The table below gives the maximum atomic spin moment and gap between filled and empty levels for 11 phosphorus-doped crystals, all of them calculated with PBEsol in Quantum ESPRESSO.

| crystal | crystal structure | defect | max. spin moment of an atom (μB) | gap between filled and empty levels (eV) |
|---|---|---|---|---|
| ScTaO4 | Cmmm | P-doped, −3% biaxial strain in the (100) plane, cell of 24 atoms | 0.1 | 0.33 |
| Y2TaNbO8 | P1 | P-doped, cell of 24 atoms | 0.2 | 0.31 |
| MgZn2CdO4 | Pm | P-doped, cell of 32 atoms | 0.2 | 0.04 |
| BaSrTi2O6 | I4mm | P-doped, cell of 40 atoms | 0.3 | 0.23 |
| Mg3GaInO6 | R3m | P-doped, cell of 33 atoms | 0.3 | 0.00 |
| CsRbIn2Te4 | C2 | P-doped, cell of 32 atoms | 0.4 | 0.13 |
| Ge2N2O | Cmc2_1 | P-doped, cell of 30 atoms | 0.4 | 0.78 |
| SnSiO4 | C222_1 | P-doped, cell of 24 atoms | 0.4 | 1.11 |
| Sr2In2O5 | Ima2 | P-doped, cell of 36 atoms | 0.4 | 0.00 |
| Bi2SeO2 | I4/mmm | P-doped, cell of 25 atoms | 0.4 | 0.00 |
| SnO2 | I4_1/amd | P-doped, cell of 30 atoms | 0.4 | 0.37 |

In this table I find no clear relation between the maximum atomic spin moment and the gap between filled and empty levels.